### Computed surface energy and density of states near the Fermi level, films that contain phosphorus

The table lists surface energy and density of states near the Fermi level for 8 films that contain phosphorus, calculated with PBE in ABINIT 10.8.3.

```
crystal	crystal structure	film	surface energy (J/m²)	DOS within 0.2 eV of the Fermi level (states/eV per atom)
B4AsPN2(11-20)	R3m	7.4 Å	-0.03	0.05
ScP(001)	rock salt	8.0 Å	0.76	0.11
ScAl2P3(11-20)	P-6m2	5.4 Å	1.04	0.36
Ir2P(111)	antifluorite	12.9 Å	1.86	0.40
TaP(11-20)	WC type	11.6 Å	2.55	0.46
Ru2AsP(010)	Pmc2_1	19.4 Å	1.86	0.55
TaNbP2(11-20)	P-6m2	6.6 Å	2.39	0.62
MoP(11-20)	WC type	11.3 Å	2.38	0.74
```

The density of states near the Fermi level ranges from 0.05 states/eV per atom for B4AsPN2(11-20) to 0.74 states/eV per atom for MoP(11-20). The surface energy and the density of states near the Fermi level tend to rise together, with some exceptions. Not every pair follows this. For TaP(11-20) the surface energy is 2.55 J/m², for MoP(11-20) it is 2.38 J/m², yet the density of states near the Fermi level of TaP(11-20), at 0.46 states/eV per atom, is lower than the 0.74 states/eV per atom of MoP(11-20).